Fluorine interstitials, calculated gap between filled and empty levels, maximum atomic spin moment and defect formation energy

All values in this table were calculated with PBEsol, using VASP. It covers the gap between filled and empty levels, maximum atomic spin moment and defect formation energy of 8 fluorine interstitials.

| crystal | crystal structure | defect | gap between filled and empty levels (eV) | max. spin moment of an atom (μB) | defect formation energy (eV) |
|---|---|---|---|---|---|
| MgO | wurtzite | F interstitial, cell of 37 atoms | 0.0 | 0.085 | 0.08 |
| Ge3N4 | I-43d | F interstitial, cell of 29 atoms | 0.0 | 0.090 | 1.06 |
| Ga3InO6 | R3 | F interstitial, cell of 41 atoms | 0.0 | 0.204 | 1.80 |
| AlGaO3 | R32 | F interstitial, cell of 41 atoms | 0.0 | 0.236 | 2.66 |
| Hf2SiGeO8 | I-4 | F interstitial, cell of 25 atoms | 0.4 | 0.337 | 1.82 |
| Zr3Si3N8 | R3 | F interstitial, cell of 29 atoms | 0.7 | 0.358 | -1.83 |
| Ba2CaWO6 | I4/m | F interstitial, cell of 31 atoms | 1.1 | 0.410 | -0.60 |
| CrGaO3 | R32 | F interstitial, cell of 41 atoms | 0.8 | 2.654 | 0.32 |

Crystals with a larger maximum atomic spin moment generally had a larger gap between filled and empty levels as well. Against the tendency, the F interstitial in CrGaO3 shows a larger maximum atomic spin moment than the F interstitial in Ba2CaWO6 (2.654 μB vs. 0.410 μB), while its gap between filled and empty levels is smaller (0.8 eV vs. 1.1 eV). Only neutral defects were considered. The energies given assumed that atoms were exchanged with the pure elements.